**Computed formation energies for a set of crystals of space group C2/m**

The following table reports calculated formation energies for 6 crystals of space group C2/m. The calculations were made with rev-vdW-DF2, and Quantum ESPRESSO was used throughout. It should be understood that the mean atomic mass follows from the formula and is not a calculated result.

```
crystal	formation energy (eV/atom)	mean atomic mass (u)
SnPTe3	0.0195	106.50
Sb4Te3Se3	-0.1705	110.68
SnPSe3	-0.2091	77.32
SnPS3	-0.4104	49.17
TaMoSe4	-0.7378	98.80
TiSnS4	-0.9149	49.14
```

The formation energy ranges from -0.9149 eV/atom for TiSnS4 to 0.0195 eV/atom for SnPTe3. Taken as a whole, the table shows a higher formation energy for crystals whose mean atomic mass is higher.

Compare Sb4Te3Se3 and SnPTe3: the mean atomic mass is higher for Sb4Te3Se3 (110.68 u against 106.50 u), whereas the formation energy of Sb4Te3Se3 is lower (-0.1705 eV/atom against 0.0195 eV/atom). This does not follow the tendency. The 3 crystals that contain phosphorus have a mean formation energy of -0.2000 eV/atom, while the remaining crystals have a mean of -0.6077 eV/atom. With respect to mean atomic mass, SnPS3 and TiSnS4 are almost alike, at 49.17 u and 49.14 u. With respect to formation energy, they are not: -0.4104 eV/atom against -0.9149 eV/atom. A steady rise in the formation energy is seen as one element moves down its group: SnPS3 -0.4104 eV/atom, SnPSe3 -0.2091 eV/atom, SnPTe3 0.0195 eV/atom.